### Computed defect formation energy, outward shift of the neighbours and maximum shift of a host atom for point defects in crystals that contain sulfur

Below are 17 point defects in crystals that contain sulfur. The defect formation energy, outward shift of the neighbours and maximum shift of a host atom in the table come from SevenNet-0+D3(BJ) calculations run in SevenNet 0.13.0.

| crystal | crystal structure | defect | defect formation energy (eV) | mean outward shift of neighbours (Å) | max. shift of a host atom (Å) |
|---|---|---|---|---|---|
| GeS2 | Ibam | S vacancy, −2.4% biaxial strain in the (001) plane, cell of 35 atoms | 0.85 | -0.1 | 0.288 |
| Zn4CdS5 | R3m | Zn vacancy (site 1 of 4), cell of 29 atoms | 3.72 | -0.1 | 0.271 |
| MoS2 | P6_3/mmc | Mo vacancy, cell of 23 atoms | 2.80 | 0.0 | 0.056 |
| Bi4Te3S3 | P2/m | S-on-Te antisite (3-fold site), cell of 30 atoms | -0.26 | 0.0 | 0.081 |
| ZrAg3Bi3S8 | R-3m | Ag-on-S antisite (5-fold site), cell of 30 atoms | 2.04 | 0.0 | 0.718 |
| WMoS4 | P-6m2 | Mo vacancy, +2% biaxial strain in the (0001) plane, cell of 23 atoms | 5.73 | 0.0 | 0.053 |
| Sn4Se3S5 | Cm | Se vacancy (site 2 of 3), cell of 23 atoms | 1.40 | 0.0 | 0.844 |
| WMoTeS3 | P3m1 | S vacancy (site 5 of 6), cell of 35 atoms | 3.54 | 0.0 | 0.067 |
| Bi2SO2 | I4/mmm | S vacancy, cell of 24 atoms | 1.94 | 0.0 | 0.080 |
| Sb2SeSI2 | Pmn2_1 | Sb-on-I antisite (site 2 of 2), cell of 24 atoms | 1.86 | 0.0 | 0.659 |
| Zr2SeS3 | P3m1 | Se-on-S antisite (site 1 of 3), cell of 24 atoms | 0.45 | 0.0 | 0.031 |
| Mo4Te2SeS5 | P3m1 | Se-on-S antisite (site 5 of 5), cell of 36 atoms | 0.39 | 0.0 | 0.044 |
| Ga4Se3S | P3m1 | Se-on-S antisite (site 1 of 2), cell of 48 atoms | 0.22 | 0.1 | 0.068 |
| Pt2SnS6 | P-3m1 | S vacancy (site 3 of 3), cell of 35 atoms | 1.02 | 0.1 | 0.114 |
| BaS | rock salt | S vacancy, cell of 31 atoms | 3.63 | 0.1 | 0.132 |
| ZrS2 | CdI2 type | Zr vacancy, cell of 26 atoms | 1.80 | 0.1 | 0.933 |
| SnSeS | P2_1/m | Se vacancy, +1.6% biaxial strain in the (100) plane, cell of 23 atoms | 0.93 | 0.2 | 0.292 |

I could not find a consistent link between the outward shift of the neighbours and the defect formation energy in these data. The extremes of the defect formation energy are the Mo vacancy in WMoS4 at 5.73 eV and the S-on-Te antisite in Bi4Te3S3 at -0.26 eV. Averaged over the 4 entries that contain molybdenum, the defect formation energy is 3.12 eV. The remaining crystals average 1.51 eV.

These are neutral defects, and the energies assume exchange of atoms with the pure elements.